This table holds calculated density, longitudinal speed of sound and bulk modulus for 15 crystals of two elements. The calculations used PBEsol and were run in Quantum ESPRESSO.

| crystal | structure | density (g/cm³) | longitudinal speed of sound (km/s) | bulk modulus (GPa) |
|---|---|---|---|---|
| Ca3Ga | Fm-3m | 2.711 | 3.99 | 25.9 |
| BaAl4 | Fmmm | 3.558 | 5.27 | 55.6 |
| ScTi | Pmma | 3.898 | 5.78 | 78.8 |
| CuBr | wurtzite | 5.472 | 3.63 | 55.9 |
| VC | rock salt | 5.997 | 10.32 | 329.7 |
| GaN | zinc blende | 6.111 | 7.33 | 187.5 |
| La3Y | Cu3Au type | 6.257 | 3.08 | 32.2 |
| GeTe | rock salt | 6.455 | 4.26 | 56.5 |
| Nb7Au | Im-3m | 10.183 | 5.35 | 194.2 |
| VPd2 | Immm | 10.530 | 5.75 | 224.9 |
| YAu | CsCl type | 10.635 | 3.63 | 96.4 |
| ZrRh3 | Cu3Au type | 11.151 | 6.03 | 239.6 |
| CuAu7 | Fm-3m | 18.274 | 3.41 | 174.1 |
| TaW2 | I4/mmm | 18.747 | 4.96 | 286.7 |
| TaIr3 | Cu3Au type | 21.507 | 5.54 | 357.6 |

Where the bulk modulus is higher, the density is mostly higher too. Against this trend, VC has a density of 5.997 g/cm³, which is lower than the 10.635 g/cm³ of YAu, although its bulk modulus of 329.7 GPa is higher than the 96.4 GPa of YAu.